**Band gap and surface energy for a set of films that contain antimony**

Below you will find 12 films that contain antimony, together with their band gap and surface energy. These numbers were calculated using GPAW and PBE.

```
crystal            crystal structure    film  band gap (eV)  surface energy (J/m²)
KSbO3(11-20)                     R-3   5.5 Å           2.39                   0.53
Sb2Te2Se(010)                     Cm   4.2 Å           1.47                   0.12
Al5GaSb6(010)                     Cm  13.2 Å           0.73                   0.56
Ga2SbAs(11-20)                  P3m1  10.6 Å           0.73                   0.37
CuSbS2(100)                     Pnma   9.2 Å           0.36                   0.32
Ga5SbAs4(010)                     Cm   6.2 Å           0.31                   0.55
LiZnSb(10-10)                 P6_3mc   7.7 Å           0.24                   0.81
Al2GaSb2As(11-20)               P3m1   6.4 Å           0.20                   0.54
PdBiSb(100)                      P-1   8.0 Å           0.00                   0.55
GaAlSb2(010)                      Cm   8.4 Å           0.00                   0.39
GaIn2Sb2As(010)                 Imm2   6.7 Å           0.00                   0.44
Cu2Sb(001)                    P4/nmm  18.5 Å           0.00                   0.46
```

Of the crystals in the table, LiZnSb(10-10) has the highest surface energy, at 0.81 J/m², and Sb2Te2Se(010) has the lowest, at 0.12 J/m². Knowing the band gap of a crystal in this table tells us little about its surface energy.